The table lists 20 point defects in crystals that contain gallium together with their distance to the site's neighbours and change in volume per atom. All values were calculated with PBEsol in Quantum ESPRESSO 7.5.

| crystal | crystal structure | defect | mean distance to neighbours (Å) | change in volume (%) |
|---|---|---|---|---|
| Ga2O3 | R-3c | 25% Cd | 2.25 | 8.51 |
| Ga3InCu4O8 | P-3m1 | 12.5% Cl | 2.09 | 6.77 |
| AlGaB4N6 | Pm | Zn-doped, cell of 24 atoms | 1.90 | 5.79 |
| Ga2PbO4 | Ama2 | 4.17% Br | 2.51 | 5.32 |
| GaIn2AsP2 | P3m1 | 12.5% Te | 2.79 | 3.88 |
| AlGaIn2O6 | R3 | Sn-doped, cell of 40 atoms | 2.09 | 2.57 |
| GaIn3N4 | P-42m | 16.7% Pb, +0.75% biaxial strain in the (001) plane | 2.23 | 2.13 |
| GaBP2 | R3m | 25% Cd | 2.38 | 1.64 |
| AlGa7N8 | Cm | 12.5% C | 1.98 | 1.16 |
| Al3GaO6 | R3 | Si-doped, cell of 40 atoms | 1.82 | 1.10 |
| GaInP2 | P3m1 | Pb-doped, cell of 32 atoms | 2.65 | 0.94 |
| AlGaSbP | P3m1 | 25% Cd | 2.64 | 0.52 |
| Al2Ga2Sb3P | Pm | 16.7% Sn | 2.64 | −0.27 |
| GaInSb2 | P-4m2 | 12.5% Ge | 2.69 | −0.31 |
| InGaZnO4 | R3m | Si-doped, cell of 28 atoms | 1.76 | −0.37 |
| Ga4In2As3N3 | Cm | 16.7% S | 2.51 | −0.51 |
| Ga2SbAs | R3m | 25% Si | 2.51 | −0.64 |
| GaIn2SbAs2 | P3m1 | Zn-doped, cell of 24 atoms | 2.51 | −1.08 |
| GaSb | zinc blende | 12.5% Ge | 2.46 | −2.97 |
| Ga3AlN4 | P-43m | B-doped, cell of 32 atoms | 1.64 | −3.29 |

Knowing the distance to the site's neighbours of a crystal here tells us little about its change in volume per atom. The two are not clearly related. The distance to the site's neighbours alone does not fix the change in volume per atom. Ga2O3 with 25% Cd and GaIn3N4 with 16.7% Pb have a similar distance to the site's neighbours, 2.25 Å and 2.23 Å, and still a clearly different change in volume per atom, 8.51 % and 2.13 %. The largest change in volume per atom in this set belongs to Ga2O3 with 25% Cd, and the smallest change in volume per atom belongs to B-doped Ga3AlN4. Their values are 8.51 % and −3.29 %.